We calculate the lattice parameter b and lattice parameter a of 6 crystals of space group I2_12_12_1 with PBE, using Quantum ESPRESSO, and collect the results in the table below. You do not need a calculation for the mean atomic mass, since the formula already gives it.

| crystal | b (Å) | a (Å) | mean atomic mass (u) |
|---|---|---|---|
| AlGaPN | 5.04 | 4.9943 | 35.4 |
| ZnCdSeS | 5.85 | 5.8404 | 72.2 |
| GaCuAsBr | 5.94 | 5.8183 | 72.0 |
| InAgAsCl | 6.71 | 6.2748 | 83.3 |
| MgZnGeO4 | 7.14 | 6.7820 | 32.3 |
| AlCuAsBr | 6.10 | 5.9046 | 61.3 |

The lattice parameter b is largest for MgZnGeO4, at 7.14 Å, and smallest for AlGaPN, at 5.04 Å. As the lattice parameter b rises, the lattice parameter a tends to rise too. GaCuAsBr does not fit this tendency: its lattice parameter b is larger than that of ZnCdSeS (5.94 Å against 5.85 Å), yet its lattice parameter a is smaller, 5.8183 Å against 5.8404 Å.